The table below lists the maximum gap near the Fermi level, maximum atomic spin moment and distance to the site's neighbours of 8 point defects in crystals that contain bromine. All values were calculated with PBE in the unnamed code.

```
crystal     crystal structure                                                                defect  max. gap near the Fermi level (eV)  max. spin moment of an atom (μB)  mean distance to neighbours (Å)
CdBr2                       –                                     Au-doped, sheet, cell of 36 atoms                                 1.7                             0.373                           2.8393
PbBr2                       –                                                       6.25% Sb, sheet                                 2.4                             0.219                           2.9404
AuBr                     Fddd     Se-doped, +2% biaxial strain in the (110) plane, cell of 32 atoms                                 1.6                             0.336                           2.3699
MnBr2                       –                                                       14.3% Li, sheet                                 1.5                             4.291                           2.7444
K2PdBr4                P4/mmm                                            Se-doped, cell of 28 atoms                                 0.5                             0.324                           2.3660
Cs2SnI3Br3               Fmm2                                            Se-doped, cell of 36 atoms                                 0.4                             0.383                           2.5629
Sc2Br3F3                    –                                     Se-doped, sheet, cell of 32 atoms                                 2.0                             0.489                           2.8192
NaLiBrCl                  R3m  Te-doped, −1.5% biaxial strain in the (0001) plane, cell of 28 atoms                                 3.0                             0.403                           2.9783
```

The maximum gap near the Fermi level is largest for Te-doped NaLiBrCl (3.0 eV) and smallest for Se-doped Cs2SnI3Br3 (0.4 eV). Crystals with a larger maximum gap near the Fermi level mostly have a larger distance to the site's neighbours as well, though this is a tendency and not a strict rule. Compare Se-doped AuBr with MnBr2 with 14.3% Li. Although Se-doped AuBr has the larger maximum gap near the Fermi level (1.6 eV versus 1.5 eV), its distance to the site's neighbours of 2.3699 Å is smaller than the 2.7444 Å of MnBr2 with 14.3% Li.